## Volume per atom and bulk modulus across a set of crystals that contain boron

For 9 crystals that contain boron, the table gives volume per atom and bulk modulus as calculated with MACE-MPA-0 in MACE. The mean atomic mass is not a result of the calculations but follows directly from the formula.

```
crystal    structure  volume per atom (Å³)  mean atomic mass (u)  bulk modulus (GPa)
ScBS3           R-3c                  19.3                    30                  75
B5Sb2AsP2        R3m                  14.8                    43                 140
LaLuB8        Pmc2_1                  10.5                    40                 185
Hf2BC           R-3m                  13.4                    95                 208
FeCoB           Pbcm                   8.8                    42                 234
FeMoB2        Pmc2_1                   9.3                    43                 252
VReB4          P-6m2                   8.9                    47                 252
Pt2B          P4/mmm                  13.1                   134                 265
CrWB8           C2/m                   8.1                    32                 304
```

- The bulk modulus and the volume per atom tend to move in opposite directions: a crystal whose bulk modulus is higher usually has a smaller volume per atom.
- Pt2B runs against this: its bulk modulus is higher than that of FeCoB (265 GPa against 234 GPa), yet its volume per atom, 13.1 Å³, is larger than the 8.8 Å³ of FeCoB.
- The bulk modulus is highest for CrWB8 (304 GPa) and lowest for ScBS3 (75 GPa).